Calculated volume per atom and density for crystals of space group Imm2 that contain germanium

The table below covers 8 crystals of space group Imm2 that contain germanium. Its columns give the volume per atom and density. None of these values was measured. They come from PBEsol calculations in VASP 6.6.1. Mean atomic mass comes straight from the chemical formula, not from the calculations.

```
crystal,volume per atom (Å³),mean atomic mass (u),density (g/cm³)
Ti5NiSi3Ge3,14.74,50,5.6
Si3Ge2,21.02,46,3.6
TaNbGe2BiSb,19.30,125,10.8
Sr6GeSnO2,25.84,75,4.8
SiGeO4,18.87,27,2.4
Si7Ge3C4,14.05,33,3.9
Si2GeSn3N8,11.00,43,6.4
GeSn2Pb3,35.78,155,7.2
```

Of all crystals here, GeSn2Pb3 has the largest volume per atom: 35.78 Å³. Si2GeSn3N8 has the smallest volume per atom: 11.00 Å³. Crystals with a larger volume per atom tend to have a higher mean atomic mass as well. Compare SiGeO4 with Si2GeSn3N8. The volume per atom is 18.87 Å³ for SiGeO4 and 11.00 Å³ for Si2GeSn3N8. By the tendency, you would expect the opposite of what we find: the mean atomic mass of SiGeO4 is lower, 27 u against 43 u. The mean volume per atom is 15.94 Å³ for the 5 crystals that contain silicon. It is 26.97 Å³ for all the others. Keep in mind that these calculations do not show whether every crystal here can be made. Some of them exist only on paper.